For 9 crystals of space group Pm-3m, the band gap, volume per atom and Poisson's ratio were calculated with AM05, using SIESTA. The results are collected in the table that follows.

```json
[
  {"crystal": "K4I3Cl", "band gap (eV)": 4.3, "volume per atom (Å³)": 42.817, "Poisson's ratio": 0.2625},
  {"crystal": "K4ICl3", "band gap (eV)": 4.7, "volume per atom (Å³)": 36.285, "Poisson's ratio": 0.2583},
  {"crystal": "K4H3I", "band gap (eV)": 3.1, "volume per atom (Å³)": 33.188, "Poisson's ratio": 0.2332},
  {"crystal": "Ba3SnO", "band gap (eV)": 0.0, "volume per atom (Å³)": 32.093, "Poisson's ratio": 0.2215},
  {"crystal": "Ba3GeO", "band gap (eV)": 0.0, "volume per atom (Å³)": 30.652, "Poisson's ratio": 0.2292},
  {"crystal": "Y3InN", "band gap (eV)": 0.0, "volume per atom (Å³)": 21.776, "Poisson's ratio": 0.1986},
  {"crystal": "Rb3NaF4", "band gap (eV)": 5.2, "volume per atom (Å³)": 20.683, "Poisson's ratio": 0.2726},
  {"crystal": "RbNa3F4", "band gap (eV)": 4.8, "volume per atom (Å³)": 16.309, "Poisson's ratio": 0.2528},
  {"crystal": "NbO", "band gap (eV)": 0.0, "volume per atom (Å³)": 12.288, "Poisson's ratio": 0.2477}
]
```

A larger band gap usually goes along with a higher Poisson's ratio, although the pattern is not strict. The tendency does not hold everywhere. For RbNa3F4, the band gap is 4.8 eV, above the 4.3 eV of K4I3Cl, but the Poisson's ratio of RbNa3F4, 0.2528, is lower than that of K4I3Cl, 0.2625. Among these crystals, Rb3NaF4 has the highest Poisson's ratio, at 0.2726, and Y3InN the lowest, at 0.1986.